**Calculated maximum zone-centre phonon frequency without LO shift, volume per atom and minimum optical phonon frequency for crystals of space group P3m1 that contain carbon**

This table lists maximum zone-centre phonon frequency without LO shift, volume per atom and minimum optical phonon frequency for 15 crystals of space group P3m1 that contain carbon, all calculated with PET-OMat-S in UPET 0.3.1.

```
crystal	max. phonon at Γ, no LO shift (cm⁻¹)	volume per atom (Å³)	min. optical phonon at Γ (cm⁻¹)
NbSnPbC	626	21.712	50.1
Ti2Sn2Pb3C3	602	21.245	-40.4
Ta3Si3Ge5C	526	20.299	29.5
Hf3Ge2SnC2	664	20.240	-26.0
Si2Ge3C	722	18.591	68.4
Si3Sn3C2	799	18.346	-28.5
HfSnC2	658	16.213	41.0
SiPbC2	767	14.405	137.2
TiNbC	600	13.758	201.6
WMoC	616	12.632	158.4
NbWSi2C4	772	12.052	79.0
NbSi4C5	848	11.268	86.2
TiVCN	727	9.530	240.1
SiC2	1094	9.003	226.1
SiC3	1084	8.199	327.7
```

Crystals with a higher minimum optical phonon frequency mostly have a smaller volume per atom. It doesn't hold for NbSnPbC compared with Si3Sn3C2. Its minimum optical phonon frequency is higher (50.1 cm⁻¹ against -28.5 cm⁻¹), yet its volume per atom, at 21.712 Å³, is larger than that of Si3Sn3C2, at 18.346 Å³. There's a further exception with NbSi4C5 and TiNbC. The minimum optical phonon frequency of TiNbC (201.6 cm⁻¹) is higher than that of NbSi4C5 (86.2 cm⁻¹), and yet the volume per atom of TiNbC, 13.758 Å³, is larger than that of NbSi4C5, 11.268 Å³. Averaged over the 5 crystals that contain tin, volume per atom comes to 19.551 Å³. For all the others it's 12.974 Å³. NbSnPbC has the largest volume per atom here, 21.712 Å³. At the other end is SiC3, with 8.199 Å³. Any phonon frequency listed below zero is really an imaginary frequency. When that shows up, we read it as the structure not being stable in this form. The calculations say nothing about whether each of these crystals can be made, and some of them exist only on paper.